The table below gives the transverse speed of sound, lattice parameter a and elastic constant C11 for 13 crystals of the Cu3Au type. All numbers come from MACE-MPA-0 calculations run in MACE 0.3.16.

<table>
<tr><th>crystal</th><th>transverse speed of sound (km/s)</th><th>a (Å)</th><th>C11 (GPa)</th></tr>
<tr><td>MnNi3</td><td>3.45</td><td>3.5770</td><td>285.9</td></tr>
<tr><td>Fe3Ge</td><td>2.77</td><td>3.6545</td><td>205.8</td></tr>
<tr><td>Fe3Au</td><td>2.32</td><td>3.7817</td><td>207.2</td></tr>
<tr><td>PtRu3</td><td>3.60</td><td>3.8453</td><td>500.9</td></tr>
<tr><td>FePt3</td><td>2.37</td><td>3.9110</td><td>346.9</td></tr>
<tr><td>AlPd3</td><td>2.42</td><td>3.9189</td><td>189.3</td></tr>
<tr><td>VPt3</td><td>2.58</td><td>3.9242</td><td>374.3</td></tr>
<tr><td>HfIr3</td><td>2.76</td><td>3.9724</td><td>410.1</td></tr>
<tr><td>PtW3</td><td>2.17</td><td>3.9769</td><td>406.0</td></tr>
<tr><td>Al3Ag</td><td>1.54</td><td>4.0563</td><td>112.0</td></tr>
<tr><td>Pt3Sn</td><td>1.69</td><td>4.0580</td><td>261.6</td></tr>
<tr><td>YPb3</td><td>1.11</td><td>4.8846</td><td>58.2</td></tr>
<tr><td>La3Al</td><td>2.00</td><td>4.9821</td><td>61.8</td></tr>
</table>

Most crystals with a higher transverse speed of sound show a smaller lattice parameter a. This does not have to hold for every pair. One exception can be seen when HfIr3 is compared with Fe3Au. HfIr3 has the higher transverse speed of sound, 2.76 km/s against 2.32 km/s. But its lattice parameter a is larger, 3.9724 Å against 3.7817 Å. PtRu3 and Fe3Ge also do not follow the tendency. Of the two, PtRu3 has the higher transverse speed of sound, 3.60 km/s compared with 2.77 km/s. Its lattice parameter a, however, is larger. It is 3.8453 Å for PtRu3 and 3.6545 Å for Fe3Ge. The transverse speed of sound ranges from 1.11 km/s for YPb3 to 3.60 km/s for PtRu3.